What follows is a table of Debye temperature and bulk modulus for 16 crystals of space group Cmmm, all of it calculated with PBEsol in VASP.

\begin{tabular}{lrr}
\hline
crystal & elastic Debye temperature (K) & bulk modulus (GPa) \\
\hline
Cs2Pb2I3Br3 & 114 & 17.9 \\
Na2YSe2F & 301 & 47.7 \\
Ge4TeSe3 & 325 & 63.3 \\
BaSrAl8 & 345 & 56.1 \\
Al3Cu5 & 433 & 141.3 \\
Ca4ZnCdN4 & 445 & 85.0 \\
Ni3Pd & 449 & 216.0 \\
ZrTi2C & 468 & 130.7 \\
IrRuO4 & 503 & 293.6 \\
TiSi & 505 & 144.2 \\
ScTaO4 & 547 & 203.2 \\
Y3HfN4 & 604 & 199.8 \\
Y3AlN4 & 606 & 172.4 \\
RuGeO4 & 635 & 243.3 \\
HfSi2SnO8 & 686 & 248.9 \\
ZrTi2SiO8 & 772 & 229.8 \\
\hline
\end{tabular}

The highest bulk modulus in the table belongs to IrRuO4, at 293.6 GPa, and the lowest to Cs2Pb2I3Br3, at 17.9 GPa. Crystals with a higher bulk modulus mostly turn out to have a higher Debye temperature as well.

IrRuO4 and Y3AlN4 break the pattern. With 293.6 GPa, IrRuO4 has the higher bulk modulus (against 172.4 GPa for Y3AlN4), while its Debye temperature of 503 K is lower than the 606 K of Y3AlN4. If I separate the 5 crystals that contain oxygen from the others, their mean bulk modulus comes to 243.8 GPa, compared with 115.9 GPa.